**Crystals of space group P-6m2 that contain nitrogen: mean nearest-neighbour distances**

We ran r2SCAN+SOC calculations in the unnamed code for 14 crystals of space group P-6m2 that contain nitrogen. The table shows the resulting mean nearest-neighbour distances. The mean atomic mass is not a calculated result. It follows from the formula.

```
crystal    mean nearest-neighbour distance (Å)  mean atomic mass (u)
W3MoN4                                  2.1784                  87.9
ZrHfN2                                  2.2730                  74.4
Nb4WC2N3                                2.2175                  62.2
TaNb5N6                                 2.2069                  60.8
HfNb5N6                                 2.2115                  60.6
RuMo3N4                                 2.1126                  55.6
ZrMoN2                                  2.1900                  53.8
Nb5MoN6                                 2.1948                  53.7
Nb4MoC2N3                               2.2165                  53.4
ZrNb5N6                                 2.2113                  53.3
ZrNbN2                                  2.2320                  53.0
CrMo3N4                                 2.1048                  49.5
Nb4VC2N3                                2.1941                  48.9
ZrTiN2                                  2.1916                  41.8
```

The table shows no clear link between mean nearest-neighbour distance and mean atomic mass. ZrHfN2 has the largest mean nearest-neighbour distance here (2.2730 Å). CrMo3N4 has the smallest (2.1048 Å). Calculations like these do not show which crystals can be made. A few of the crystals listed exist only on paper.